The table below lists the maximum zone-centre phonon frequency without LO shift and volume per atom of 12 crystals that contain aluminium, all calculated at the PBE+D3(BJ) level with VASP.

| crystal | max. phonon at Γ, no LO shift (cm⁻¹) | volume per atom (Å³) |
|---|---|---|
| AlHO2 (Pmn2_1) | 2339.28 | 7.081 |
| AlHO2 (Pnma) | 2814.28 | 7.378 |
| AlOF (Pmmn) | 825.62 | 10.138 |
| AlBPN (R3m) | 853.29 | 11.359 |
| AlBiO3 (P3m1) | 731.08 | 13.238 |
| AlAs (NiAs type) | 395.46 | 17.852 |
| GaAlAs2 (P-4m2) | 371.27 | 22.853 |
| AlTlAsP (P3m1) | 375.40 | 24.851 |
| AlInAs2 (R3m) | 351.45 | 25.506 |
| AlBiAsP (P3m1) | 446.37 | 26.917 |
| Al2TeSe (R3m) | 446.99 | 27.390 |
| AlAuBr4 (Cmmm) | 318.85 | 27.443 |

The volume per atom ranges from 7.081 Å³ for AlHO2 (Pmn2_1) to 27.443 Å³ for AlAuBr4. The maximum zone-centre phonon frequency without LO shift and the volume per atom broadly move in opposite directions: where the one is higher, the other is usually smaller. Compare Al2TeSe with GaAlAs2. With 446.99 cm⁻¹ against 371.27 cm⁻¹, Al2TeSe has a higher maximum zone-centre phonon frequency without LO shift, yet its volume per atom of 27.390 Å³ is larger than the 22.853 Å³ of GaAlAs2. Likewise, AlBiAsP has a higher maximum zone-centre phonon frequency without LO shift than AlTlAsP (446.37 cm⁻¹ and 375.40 cm⁻¹ respectively), but the volume per atom of AlBiAsP, at 26.917 Å³, is larger than that of AlTlAsP, at 24.851 Å³. A mean volume per atom of 9.459 Å³ is found for the 4 crystals that contain oxygen, and one of 23.021 Å³ for the remaining crystals.